This memo covers 6 helium interstitials. For each one the table gives defect formation energy, maximum shift of a host atom and density of states near the Fermi level, as calculated with r2SCAN in the unnamed plane-wave code.

| crystal | crystal structure | defect | defect formation energy (eV) | max. shift of a host atom (Å) | DOS within 0.4 eV of the Fermi level (states/eV per atom) |
|---|---|---|---|---|---|
| MoN | P6_3mc | He interstitial, cell of 33 atoms | 4.32 | 0.13 | 0.32 |
| ThLuAl6 | P-6m2 | He interstitial, cell of 25 atoms | 3.10 | 0.31 | 0.34 |
| Sc4Ir7Si6 | Im-3m | He interstitial, cell of 35 atoms | 2.65 | 0.63 | 0.37 |
| Nb3S4 | P6_3/m | He interstitial, cell of 29 atoms | 0.01 | 0.00 | 0.40 |
| AgPd2Sn | P4/mmm | He interstitial, cell of 33 atoms | 2.74 | 0.24 | 0.44 |
| ThAu2 | P6/mmm | He interstitial, cell of 37 atoms | 2.07 | 0.33 | 0.62 |

Sorting by density of states near the Fermi level mostly sorts by defect formation energy in reverse: crystals with a higher density of states near the Fermi level generally show a lower defect formation energy. Compare the He interstitial in AgPd2Sn with the He interstitial in Sc4Ir7Si6: the He interstitial in AgPd2Sn has the higher density of states near the Fermi level, 0.44 states/eV per atom against 0.37 states/eV per atom, and still its defect formation energy is higher, 2.74 eV against 2.65 eV. The highest density of states near the Fermi level in the table belongs to the He interstitial in ThAu2, at 0.62 states/eV per atom, and the lowest to the He interstitial in MoN, at 0.32 states/eV per atom. For the record, the defects carry no charge, and the energies assume atoms are exchanged with the pure elements.